The table lists the maximum shift of a host atom and outward shift of the neighbours of 14 germanium vacancies, calculated with Tersoff in LAMMPS 22 Jul 2025.

\begin{tabular}{lrrrr}
\hline
crystal & crystal structure & defect & max. shift of a host atom (Å) & mean outward shift of neighbours (Å) \\
\hline
SiGe15 & Pm & Ge vacancy (site 15 of 15), cell of 31 atoms & 0.11 & 0.1 \\
SiGe4 & R-3m & Ge vacancy (site 2 of 4), cell of 29 atoms & 0.12 & 0.1 \\
SiGe11 & Cm & Ge vacancy (site 11 of 11), cell of 23 atoms & 0.14 & 0.1 \\
Si5Ge7 & Cm & Ge vacancy (site 7 of 7), cell of 23 atoms & 0.16 & 0.1 \\
Si2Ge & Pm & Ge vacancy (site 2 of 4), cell of 23 atoms & 0.21 & 0.2 \\
Si3Ge5 & Pmm2 & Ge vacancy (site 3 of 4), +0.75\% biaxial strain in the (100) plane, cell of 31 atoms & 0.22 & 0.2 \\
Si11Ge3 & Cm & Ge vacancy (site 1 of 3), cell of 55 atoms & 0.23 & 0.2 \\
SiGe & Pm & Ge vacancy (site 3 of 4), cell of 31 atoms & 0.25 & 0.1 \\
Si5Ge & Imm2 & Ge vacancy, cell of 29 atoms & 0.58 & -0.1 \\
SiGe2 & F222 & Ge vacancy (next to 4 Si), −1\% biaxial strain in the (110) plane, cell of 29 atoms & 0.59 & -0.5 \\
Si7Ge5 & Cm & Ge vacancy (site 5 of 5), cell of 23 atoms & 0.62 & -0.1 \\
Si7Ge & R3 & Ge vacancy, cell of 31 atoms & 1.18 & -0.4 \\
Si5Ge2 & Cm & Ge vacancy (site 3 of 4), cell of 41 atoms & 1.87 & -0.6 \\
Si3Ge7 & Imm2 & Ge vacancy (site 2 of 4), cell of 29 atoms & 2.48 & -0.6 \\
\hline
\end{tabular}

The extremes of maximum shift of a host atom are 2.48 Å for the Ge vacancy in Si3Ge7 and 0.11 Å for the Ge vacancy in SiGe15. As a rule, the outward shift of the neighbours is smaller for the crystals whose maximum shift of a host atom is larger. The Ge vacancy in Si2Ge departs from the tendency relative to the Ge vacancy in SiGe15: a larger maximum shift of a host atom (0.21 Å against 0.11 Å) with a larger outward shift of the neighbours (0.2 Å against 0.1 Å). The maximum shift of a host atom of the Ge vacancy in Si5Ge, 0.58 Å, is close to that of the Ge vacancy in SiGe2, 0.59 Å. Their outward shifts of the neighbours differ clearly: -0.1 Å against -0.5 Å.